### Crystals that contain tantalum and their calculated formation energy and density

For 16 crystals that contain tantalum, we calculated the formation energy and density with vdW-DF-C09, using SIESTA, and collect the results in the following table.

```
crystal	structure	formation energy (eV/atom)	density (g/cm³)
KTaO3	R3m	-2.97	7.0
LiTaO3	R3c	-2.94	7.4
TaVO5	P-1	-2.81	6.8
Ca2TaBiO6	P2_1/c	-2.72	6.8
Sr2TaBiO6	P2_1/c	-2.71	7.4
Sr2TaS2O2	Imm2	-2.45	5.6
TaAgO3	R3c	-2.22	9.3
Ta5AlSiC3	R3m	-0.63	12.4
TaSe4	P4/mcc	-0.53	7.4
TaAs2	I4/mmm	-0.25	10.9
TaTe4	P4/mcc	-0.22	8.0
TaNbW2Te8	P-6m2	-0.18	9.0
TaCo2Sn	Heusler	-0.14	12.2
TaW2	Fmmm	-0.08	18.6
TaNbW4	Cmme	-0.06	17.1
MgTa3	Pm-3n	0.37	13.1
```

Among the crystals in the table, TaW2 has the highest density (18.6 g/cm³) and Sr2TaS2O2 has the lowest density (5.6 g/cm³). In most cases, a higher formation energy goes together with a higher density.

Sr2TaS2O2 is an exception to this trend: its formation energy is higher than that of LiTaO3 (-2.45 eV/atom against -2.94 eV/atom), yet its density is lower (5.6 g/cm³ against 7.4 g/cm³). The tendency is broken again by TaNbW2Te8 and Ta5AlSiC3. For TaNbW2Te8 we find a higher formation energy than for Ta5AlSiC3, namely -0.18 eV/atom against -0.63 eV/atom, and yet a density of 9.0 g/cm³, which is lower than the 12.4 g/cm³ found for Ta5AlSiC3. The mean density is 14.9 g/cm³ for the 3 crystals that contain tungsten and 8.8 g/cm³ for all other entries.